For this numerical experiment the maximum shift of a host atom, outward shift of the neighbours, maximum gap near the Fermi level and defect formation energy of 7 point defects in crystals that contain thallium were calculated with PBEsol, using GPAW, and the results are collected in the following table.

| crystal | crystal structure | defect | max. shift of a host atom (Å) | mean outward shift of neighbours (Å) | max. gap near the Fermi level (eV) | defect formation energy (eV) |
|---|---|---|---|---|---|---|
| LaTlSe2 | R-3m | Se-on-Tl antisite, cell of 28 atoms | 0.03 | 0.005 | 1.00 | 3.11 |
| InTlS2 | R-3m | Tl vacancy, cell of 27 atoms | 0.09 | 0.011 | 0.62 | 0.92 |
| Al3Tl3SbAs2P3 | P31m | As-on-Tl antisite (next to 1 As and 3 P), cell of 36 atoms | 0.12 | -0.064 | 0.33 | 0.71 |
| CsTlICl | P4mm | Cs-on-Tl antisite, cell of 32 atoms | 0.31 | 0.314 | 2.56 | -1.77 |
| Ga2Tl2Te3Se | Fmm2 | Te vacancy (site 2 of 2), cell of 31 atoms | 0.41 | -0.166 | 0.21 | 1.88 |
| ZnTl2GeSe4 | I-42m | Zn vacancy, cell of 31 atoms | 0.43 | 0.227 | 0.23 | 2.53 |
| TlMo3Te3 | P6_3/m | Te-on-Mo antisite, cell of 28 atoms | 0.49 | 0.151 | 0.22 | 1.95 |

As a rule, though not without exceptions, the crystals with a larger maximum gap near the Fermi level are those with a smaller maximum shift of a host atom. One pair that departs from this trend is the Cs-on-Tl antisite in CsTlICl and the Tl vacancy in InTlS2. Although the maximum gap near the Fermi level of the Cs-on-Tl antisite in CsTlICl is larger (2.56 eV compared with 0.62 eV), its maximum shift of a host atom of 0.31 Å is larger than the 0.09 Å found for the Tl vacancy in InTlS2. The calculated maximum shift of a host atom reaches its largest value for the Te-on-Mo antisite in TlMo3Te3, namely 0.49 Å, and its smallest for the Se-on-Tl antisite in LaTlSe2, namely 0.03 Å. The defects are neutral, and their energies refer to atoms exchanged with the pure elements.